Here are 18 crystals that contain indium. We calculated their formation energy, mean nearest-neighbour distance and density with AM05, using SIESTA. The mean atomic mass isn't a calculated result. It follows straight from the formula.

```
crystal       structure  mean atomic mass (u)  formation energy (eV/atom)  mean nearest-neighbour distance (Å)  density (g/cm³)
In2Ag2Sb             Cm                 113.4                        0.07                                3.004            8.592
In3Sb2As          I-4m2                 110.5                       -0.12                                2.764            5.530
InAg9Sn2          P-6m2                 110.3                        0.07                                2.883            9.842
InAlSb2              Cm                  96.3                        0.04                                2.841            6.360
In2SbP              R3m                  95.6                       -0.11                                2.639            5.200
In2Au2C3            R3m                  94.2                        1.43                                2.105            9.434
InBSb2               Cm                  92.3                        0.50                                2.345            7.081
GaIn5As6             Cm                  91.1                       -0.23                                2.590            5.450
In3As2P            P3m1                  87.5                       -0.23                                2.610            5.213
In8SbAsP6            Cm                  81.3                       -0.18                                2.584            4.926
In2CuAgSe2S2        P-4                  77.9                       -0.39                                2.434            5.256
AlIn2SbP2          Imm2                  73.4                       -0.18                                2.544            4.523
Al2In3BAs6           Cm                  71.6                       -0.13                                2.395            4.926
In2PN              P3m1                  68.7                        0.04                                2.286            5.522
Ga5In3SbAsP6         Cm                  67.2                       -0.25                                2.444            4.675
InN             WC type                  64.4                        0.43                                2.374            8.049
ScInN2             P3m1                  46.9                       -0.96                                2.115            5.218
InBN2              P3m1                  38.4                       -0.04                                1.714            6.059
```

Now compare the mean atomic mass with the mean nearest-neighbour distance. A higher mean atomic mass mostly comes with a larger mean nearest-neighbour distance. The trend isn't perfect. Compare In2Au2C3 with Ga5In3SbAsP6. Mean atomic mass: 94.2 u and 67.2 u. Mean nearest-neighbour distance: 2.105 Å and 2.444 Å. So In2Au2C3 has the higher mean atomic mass, but its mean nearest-neighbour distance is smaller. Another exception is InBSb2 and AlIn2SbP2. Of the two, InBSb2 has the higher mean atomic mass, 92.3 u to 73.4 u. Yet the mean nearest-neighbour distance of InBSb2 is smaller, 2.345 Å to 2.544 Å. Which crystal has the largest mean nearest-neighbour distance? That's In2Ag2Sb, at 3.004 Å. The smallest belongs to InBN2, at 1.714 Å. Here's a pair worth a look. Mean atomic mass: 95.6 u for In2SbP, 94.2 u for In2Au2C3. Close. Mean nearest-neighbour distance: 2.639 Å and 2.105 Å. Not close.